Table: formation energy and volume per atom for crystals of space group P422 that contain silver

This table holds the formation energy and volume per atom for 7 crystals of space group P422 that contain silver. None of it is measured: the numbers were computed with PBEsol, using VASP. We list the mean atomic mass for reference only, since it comes from the formula and not from the calculations.

```
crystal     mean atomic mass (u)  formation energy (eV/atom)  volume per atom (Å³)
In8Co2AgAu                   112                       −0.02                19.627
In8NiCuAg2                   105                       −0.05                20.172
In8Cu2AgAu                   113                       −0.07                20.462
In8Ni2AgAu                   112                       −0.11                19.799
In8AgAuPd2                   120                       −0.27                20.757
CsK3Ag4F12                    45                       −1.86                16.194
Cs3KAg4F12                    55                       −1.88                16.822
```

Crystals with a larger volume per atom tend to have a higher mean atomic mass as well, though this is a tendency and not a strict rule. An exception to watch for is In8NiCuAg2. Its volume per atom of 20.172 Å³ is above the 19.627 Å³ of In8Co2AgAu, and still its mean atomic mass (105 u) is lower than that of In8Co2AgAu (112 u).